In the following table, 9 crystals of space group R-3m are compared by their density, minimum direct gap, effective electron mass and formation energy. These values come from calculations with AM05 in SIESTA 5.4.2.

| crystal | density (g/cm³) | minimum direct gap (eV) | electron mass (mₑ) | formation energy (eV/atom) |
|---|---|---|---|---|
| Mg3ZnSn2O8 | 5.1 | 1.2 | 0.2 | −2.02 |
| Mg3ZnGe2O8 | 4.7 | 2.2 | 0.3 | −2.10 |
| K4HgP2 | 2.8 | 1.2 | 0.3 | −0.43 |
| YAlN2 | 5.3 | 2.0 | 0.3 | −1.50 |
| Mg3ZnSi2O8 | 4.0 | 3.6 | 0.3 | −2.55 |
| Al4InN5 | 5.3 | 3.2 | 0.5 | −1.02 |
| Na3AgO2 | 2.9 | 1.6 | 0.7 | −0.88 |
| AgAu3O2 | 11.7 | 1.0 | 0.8 | 0.11 |
| Cu3AgO2 | 6.7 | 0.8 | 0.8 | −0.26 |

Among these crystals, the formation energy is highest for AgAu3O2 (0.11 eV/atom) and lowest for Mg3ZnSi2O8 (−2.55 eV/atom). The formation energy and the minimum direct gap tend to move in opposite directions, so a higher formation energy usually comes with a smaller minimum direct gap. An exception is Al4InN5: its formation energy is higher than that of Mg3ZnSn2O8 (−1.02 eV/atom against −2.02 eV/atom), yet its minimum direct gap is larger (3.2 eV against 1.2 eV). For Mg3ZnSi2O8 −2.55 eV/atom, Mg3ZnGe2O8 −2.10 eV/atom, Mg3ZnSn2O8 −2.02 eV/atom, where only one element is replaced by the next one down its group, the formation energy goes up with each step. The 3 crystals that contain zinc have a mean formation energy of −2.22 eV/atom, while the others have a mean formation energy of −0.66 eV/atom.